For 6 crystals that contain indium, we calculated the Poisson's ratio, formation energy and bulk modulus. The calculations used PBEsol and were carried out in SIESTA.

```
crystal     structure  Poisson's ratio  formation energy (eV/atom)  bulk modulus (GPa)
ScIn3N4         Pm-3m           0.2458                     -0.5365               173.0
InPtSn   half-Heusler           0.3616                     -0.4587               103.7
La3InN          Pm-3m           0.2402                     -1.0279                74.7
La3InC          Pm-3m           0.2434                     -0.3162                63.4
InAgO            C2/c           0.4277                     -0.3214                56.5
KGaIn2          F-43m           0.4520                     -0.0124                29.1
```

There is a clear tendency here. The bulk modulus is usually lower when the formation energy is higher. ScIn3N4 and La3InN go against this tendency. ScIn3N4 has the higher formation energy, -0.5365 eV/atom against -1.0279 eV/atom. Yet its bulk modulus is higher, 173.0 GPa against 74.7 GPa. At the top of the formation energy scale sits KGaIn2, with -0.0124 eV/atom. At the bottom sits La3InN, with -1.0279 eV/atom.